# Computed degree of spin polarisation near the Fermi level and maximum atomic spin moment for crystals that contain oxygen

This table holds degree of spin polarisation near the Fermi level and maximum atomic spin moment for 10 crystals that contain oxygen. The calculations used r2SCAN as implemented in the unnamed code. The structures were relaxed beforehand with PBE. The column with mean atomic mass needs no calculation. The formula fixes it.

```
crystal             mean atomic mass (u)  degree of spin polarisation (%)  max. spin moment of an atom (μB)
HfRuPb2O6 (P4/mmm)                    79                             87.6                              1.21
VAuO2 (R-3m)                          70                             85.8                              0.86
Ba2VBiO6 (P4/mmm)                     63                             63.7                              0.64
VO2 (rutile)                          28                            100.0                              0.90
Mg3Cu2O5 (Immm)                       28                            100.0                              0.65
VInO3 (R32)                           43                            100.0                              1.56
VO2 (P4_2/mnm)                        28                            100.0                              0.90
Cu2HgSiO4 (P-3m1)                     52                             68.8                              0.17
MgCd2CuO4 (P3m1)                      47                             93.0                              0.61
ZnCu2SiO4 (P-3m1)                     36                             57.6                              0.13
```

Where the maximum atomic spin moment is larger, the degree of spin polarisation near the Fermi level is usually higher too. Not all crystals follow this. HfRuPb2O6 has a larger maximum atomic spin moment than Mg3Cu2O5, 1.21 μB against 0.65 μB. Its degree of spin polarisation near the Fermi level, 87.6 %, is still lower than the 100.0 % of Mg3Cu2O5. Of the crystals, 4 contain copper. Their mean maximum atomic spin moment is 0.39 μB, against 1.01 μB for the others. Ba2VBiO6 and Mg3Cu2O5 have nearly the same maximum atomic spin moment (0.64 μB and 0.65 μB). Their degree of spin polarisation near the Fermi level differs clearly: 63.7 % against 100.0 %.